Electron affinity, mean nearest-neighbour distance, minimum direct gap and surface energy across films with (110) faces

We calculate the electron affinity, mean nearest-neighbour distance, minimum direct gap and surface energy of 12 films with (110) faces with PBE, using VASP 6.6.1, and collect the results below.

| crystal | crystal structure | film | electron affinity (eV) | mean nearest-neighbour distance (Å) | minimum direct gap (eV) | surface energy (J/m²) |
|---|---|---|---|---|---|---|
| ZrSeS(110) | Imma | 8.0 Å | 5.14 | 2.537 | 0.48 | 0.42 |
| BN(110) | zinc blende | 3.8 Å | 5.75 | 1.488 | 0.67 | 3.03 |
| InCuTe2(110) | I-42d | 6.7 Å | 4.30 | 2.611 | 0.85 | 0.27 |
| AlAs(110) | zinc blende | 10.1 Å | 4.51 | 2.463 | 1.31 | 0.71 |
| Pb2SeS(110) | P4/mmm | 6.0 Å | 3.00 | 2.754 | 1.44 | 0.12 |
| LiAgF2(110) | I-42d | 9.2 Å | 4.36 | 1.933 | 1.89 | 0.27 |
| SiSe2(110) | I-42d | 10.6 Å | 4.22 | 2.247 | 1.95 | 0.45 |
| Na2Te(110) | antifluorite | 7.8 Å | 2.72 | 3.100 | 2.01 | 0.27 |
| HfSnO4(110) | C2/m | 11.3 Å | 4.84 | 2.029 | 2.38 | 0.84 |
| SiO2(110) | I-42d | 10.7 Å | 4.50 | 1.602 | 3.69 | 1.90 |
| LiI(110) | rock salt | 17.0 Å | 2.11 | 2.847 | 3.79 | 0.16 |
| LiF(110) | rock salt | 12.9 Å | 1.09 | 1.969 | 6.10 | 0.75 |

The minimum direct gap ranges from 0.48 eV for ZrSeS(110) up to 6.10 eV for LiF(110). The minimum direct gap and the electron affinity mostly move in opposite directions across the table. One exception is HfSnO4(110) compared with InCuTe2(110). Its minimum direct gap is larger (2.38 eV against 0.85 eV), while its electron affinity is larger (4.84 eV against 4.30 eV). SiO2(110) also breaks the pattern. It has the larger minimum direct gap (3.69 eV against 1.44 eV for Pb2SeS(110)), yet its electron affinity is larger (4.50 eV against 3.00 eV).